For 6 films with (0001) faces, the ionisation energy, band gap and electron affinity given below were obtained from rSCAN calculations performed in GPAW 26.7.0. The calculations used structures previously relaxed with PBE.

| crystal | crystal structure | film | ionisation energy (eV) | band gap (eV) | electron affinity (eV) |
|---|---|---|---|---|---|
| Ge(0001) | P6_3/mmc | 16.8 Å, H-capped | 4.4 | 0.149 | 4.301 |
| Rh4Ir2S9(0001) | – | 8 Å, Ir at the surface | 5.5 | 0.248 | 5.223 |
| Rh2S3(0001) | – | 8 Å, Rh at the surface | 5.3 | 0.308 | 5.024 |
| Al2Rh4S9(0001) | – | 8 Å, Al at the surface | 6.5 | 1.055 | 5.410 |
| In2Rh4S9(0001) | – | 8 Å, In at the surface | 5.7 | 1.247 | 4.428 |
| Ga2O3(0001) | R-3c | 9.1 Å | 7.3 | 3.224 | 4.072 |

With 3.224 eV, Ga2O3(0001) shows the largest band gap of the crystals listed, whereas Ge(0001) shows the smallest band gap, 0.149 eV. Crystals with a higher ionisation energy tend to have a larger band gap. Rh4Ir2S9(0001) and Rh2S3(0001) run counter to this trend. The ionisation energy is 5.5 eV for Rh4Ir2S9(0001) and 5.3 eV for Rh2S3(0001), whereas the band gap is 0.248 eV and 0.308 eV, so that the band gap of Rh4Ir2S9(0001) is smaller despite its higher ionisation energy.